Outward shift of the neighbours and density of states near the Fermi level of point defects in crystals that contain platinum

Here we have calculated the outward shift of the neighbours and density of states near the Fermi level for 10 point defects in crystals that contain platinum, using PBE as the method and the unnamed code as the program, and collected the results in a table.

```
crystal,crystal structure,defect,mean outward shift of neighbours (Å),DOS within 0.4 eV of the Fermi level (states/eV per atom)
Be12Pt,I4/mmm,"Be vacancy (site 2 of 3), cell of 51 atoms",-0.028,0.149
Al3Pt2,P-3m1,"Al vacancy (6-fold site), cell of 44 atoms",0.004,0.226
PtSi,Pnma,"Si-on-Pt antisite, cell of 32 atoms",0.019,0.297
PtSb2,Pa-3,"Pt vacancy, cell of 23 atoms",-0.103,0.393
GaHg2PtPb2,R-3m,"Pt-on-Ga antisite, cell of 24 atoms",-0.086,0.418
PtBi2,P31m,"Bi vacancy (site 3 of 3), cell of 26 atoms",0.088,0.465
Pt3Te4,R-3m,"Pt vacancy (next to 6 Te), cell of 27 atoms",-0.070,0.481
HfPtBi,I4mm,"Hf-on-Bi antisite, cell of 27 atoms",-0.090,0.554
PtRu5,P-6m2,"Ru vacancy (site 1 of 3), +1.5% biaxial strain in the (0001) plane, cell of 23 atoms",-0.029,1.079
Pt3Ru5,Pmm2,"Ru vacancy (site 4 of 5), cell of 31 atoms",-0.011,1.195
```

If we compare the outward shift of the neighbours with the density of states near the Fermi level, no clear pattern appears in these data. If we sort the table by outward shift of the neighbours, the Bi vacancy in PtBi2 comes out on top with 0.088 Å, and the Pt vacancy in PtSb2 sits at the bottom with -0.103 Å.